Calculated formation energy and band gap of crystals of space group Amm2 that contain sulfur

For 9 crystals of space group Amm2 that contain sulfur, the formation energy and band gap were calculated with PBEsol, using GPAW 26.7.0, and the results are collected in the following table.

```
crystal,formation energy (eV/atom),band gap (eV)
TaSbS5,-0.25,0.000
RuPbSO3,-0.68,0.000
Pb10TeSe5S4,-0.52,0.000
AgGaS2,-0.39,0.000
HfCd2Cu4SnS8,-0.60,0.386
ZnCd3Se3S,-0.58,0.467
LiBiS2,-0.65,0.579
ZnCd3S4,-0.67,1.086
Na4CrSO8,-1.91,2.750
```

A larger band gap is, for the most part, accompanied by a lower formation energy. One departure concerns ZnCd3Se3S and RuPbSO3. With a band gap of 0.467 eV, ZnCd3Se3S exceeds RuPbSO3 (0.000 eV), while its formation energy, at -0.58 eV/atom, is higher than that of RuPbSO3, at -0.68 eV/atom.

A calculation of this type says nothing about whether a given crystal can be made, and some of those listed here exist only on paper.